### A table of lattice parameter b, band gap and lattice parameter a for crystals of space group Immm that contain oxygen

This table gives calculated values of lattice parameter b, band gap and lattice parameter a for 8 crystals of space group Immm that contain oxygen. The calculations were done with TM in VASP. Unlike the other columns, the mean atomic mass is simply worked out from the formula of each crystal.

```
crystal,b (Å),band gap (eV),mean atomic mass (u),a (Å)
SiGe2SnO8,6.263,2.112,35,5.87
Hf3SiO8,6.570,2.718,58,6.19
Hf2SiSnO8,6.605,2.207,53,6.18
Hf3GeO8,6.694,2.350,61,6.29
Hf3TiO8,6.749,2.683,59,6.31
SiSnPb2O8,6.755,0.000,57,6.35
Hf3SnO8,6.798,2.831,65,6.43
IrW3O8,6.942,0.000,73,5.59
```

The lattice parameter b and the mean atomic mass tend to rise together in this table, although not without exception. Compare SiSnPb2O8 with Hf3GeO8. Although SiSnPb2O8 has the larger lattice parameter b of the two (6.755 Å and 6.694 Å), its mean atomic mass of 57 u is lower than the 61 u of Hf3GeO8. Only one element differs along the series Hf3SiO8 6.570 Å, Hf3GeO8 6.694 Å, Hf3SnO8 6.798 Å, each time taking the next element down the same group, and each step brings a rise in the lattice parameter b. Calculations of this kind do not tell us whether all of these crystals can actually be made, and some exist only on paper.